The table lists 8 point defects in crystals that contain barium together with their distance to the site's neighbours and maximum atomic spin moment, calculated with PBEsol in VASP 6.6.1.

```json
[
  {"crystal": "Ba3BiN", "crystal structure": "P6_3/mmc", "defect": "16.7% Al", "mean distance to neighbours (Å)": 3.9147, "max. spin moment of an atom (μB)": 0.14},
  {"crystal": "BaHf2PbO6", "crystal structure": "Pmm2", "defect": "4.17% N", "mean distance to neighbours (Å)": 2.1508, "max. spin moment of an atom (μB)": 0.43},
  {"crystal": "Ba2ZrHfO6", "crystal structure": "P4/mmm", "defect": "8.33% N", "mean distance to neighbours (Å)": 2.1494, "max. spin moment of an atom (μB)": 0.49},
  {"crystal": "BaSrTi2O6", "crystal structure": "I4mm", "defect": "16.7% N", "mean distance to neighbours (Å)": 2.0132, "max. spin moment of an atom (μB)": 0.50},
  {"crystal": "BaSnO3", "crystal structure": "cubic perovskite", "defect": "14.3% V", "mean distance to neighbours (Å)": 1.9606, "max. spin moment of an atom (μB)": 0.88},
  {"crystal": "BaTiO3", "crystal structure": "R3m", "defect": "Fe-doped, cell of 35 atoms", "mean distance to neighbours (Å)": 1.9320, "max. spin moment of an atom (μB)": 1.69},
  {"crystal": "BaSrCr2O6", "crystal structure": "Fm-3m", "defect": "Ta-doped, cell of 40 atoms", "mean distance to neighbours (Å)": 1.9667, "max. spin moment of an atom (μB)": 1.86},
  {"crystal": "Ba2TaFeO6", "crystal structure": "P4/mmm", "defect": "8.33% N", "mean distance to neighbours (Å)": 1.9072, "max. spin moment of an atom (μB)": 3.55}
]
```

A larger distance to the site's neighbours goes, as a rule, with a smaller maximum atomic spin moment. The tendency does not hold for Ta-doped BaSrCr2O6 and BaSnO3 with 14.3% V. With a distance to the site's neighbours of 1.9667 Å, Ta-doped BaSrCr2O6 exceeds BaSnO3 with 14.3% V (1.9606 Å), but the maximum atomic spin moment of Ta-doped BaSrCr2O6, 1.86 μB, is larger than that of BaSnO3 with 14.3% V, 0.88 μB. The maximum atomic spin moment ranges from 0.14 μB for Ba3BiN with 16.7% Al to 3.55 μB for Ba2TaFeO6 with 8.33% N.